Table of band gaps for crystals of space group P4/nmm

The table lists the band gaps of 7 crystals of space group P4/nmm, calculated with PBE0@PBE in GPAW. All structures had been relaxed beforehand with rev-vdW-DF2. Unlike the other columns, the mean atomic mass is fixed by the formula alone.

| crystal | mean atomic mass (u) | band gap (eV) |
|---|---|---|
| BaSnF4 | 55.34 | 5.148 |
| PbO | 111.60 | 2.704 |
| GePbO2 | 77.96 | 2.620 |
| ZnSnO2 | 54.02 | 2.552 |
| MgSn2O3 | 51.62 | 2.432 |
| SnPbO2 | 89.48 | 1.797 |
| Sn2PbO3 | 82.10 | 1.484 |

BaSnF4 has the largest band gap in the table, 5.148 eV, and Sn2PbO3 has the smallest band gap, 1.484 eV. In this table the mean atomic mass and the band gap show no clear relation.